Listed are 10 crystals that contain selenium with their band gap and effective hole mass, as calculated with rev-vdW-DF2 in VASP 6.6.1.

| crystal | structure | band gap (eV) | hole mass (mₑ) |
|---|---|---|---|
| GaIn3Se2S2 | R3m | 0.3 | 0.3 |
| Ga2TeSe | P6_3mc | 0.3 | 0.2 |
| Sc6Sn3Te11Se | Cm | 0.3 | 0.5 |
| ZrPtSe2S2 | Pm | 0.4 | 0.7 |
| W3MoTeSe3S4 | Pm | 0.6 | 0.9 |
| Mo2TeSe3 | P3m1 | 0.7 | 1.3 |
| Ge8TeSe4S3 | Pm | 0.7 | 0.5 |
| Mo2Se3S | Imm2 | 0.8 | 0.9 |
| ZnCdSe2 | P-3m1 | 0.8 | 0.8 |
| W2Mo2TeSe7 | Pm | 0.8 | 1.0 |

The largest effective hole mass is found for Mo2TeSe3 and the smallest effective hole mass for Ga2TeSe, at 1.3 mₑ and 0.2 mₑ. The effective hole mass and the band gap largely follow each other: a larger effective hole mass usually comes with a larger band gap. Against this tendency, Mo2TeSe3 has a larger effective hole mass than Mo2Se3S (1.3 mₑ against 0.9 mₑ) and still a smaller band gap (0.7 eV against 0.8 eV). The 4 crystals that contain molybdenum have a mean effective hole mass of 1.0 mₑ, the others one of 0.5 mₑ. Not all of these crystals are necessarily possible to make. Calculations like these do not decide this, and some exist only on paper.